# Lattice parameter a and density of states near the Fermi level of crystals of the CdI2 type

The lattice parameter a and density of states near the Fermi level of 11 crystals of the CdI2 type were calculated with PBEsol, using CP2K, and are given in the table.

| crystal | a (Å) | DOS within 0.2 eV of the Fermi level (states/eV per atom) |
|---|---|---|
| WMo2 | 4.439 | 0.5 |
| Ag2H | 2.926 | 0.1 |
| Ta2C | 3.093 | 0.2 |
| NbMo2 | 4.488 | 0.5 |
| W2C | 3.032 | 0.5 |
| PdPt2 | 2.758 | 1.8 |
| V2C | 2.868 | 0.5 |
| PtTe2 | 4.077 | 0.4 |
| Hg2H | 3.654 | 0.2 |
| Nb2C | 3.124 | 0.5 |
| PdTe2 | 4.072 | 0.5 |

In this set, density of states near the Fermi level does not follow lattice parameter a in any clear way. The lattice parameter a of NbMo2, 4.488 Å, is the largest in the table. That of PdPt2, 2.758 Å, is the smallest. V2C 2.868 Å, Nb2C 3.124 Å, Ta2C 3.093 Å: going down the group, lattice parameter a shows no steady trend. For the 4 crystals that contain carbon, mean lattice parameter a is 3.029 Å. For all others it is 3.773 Å.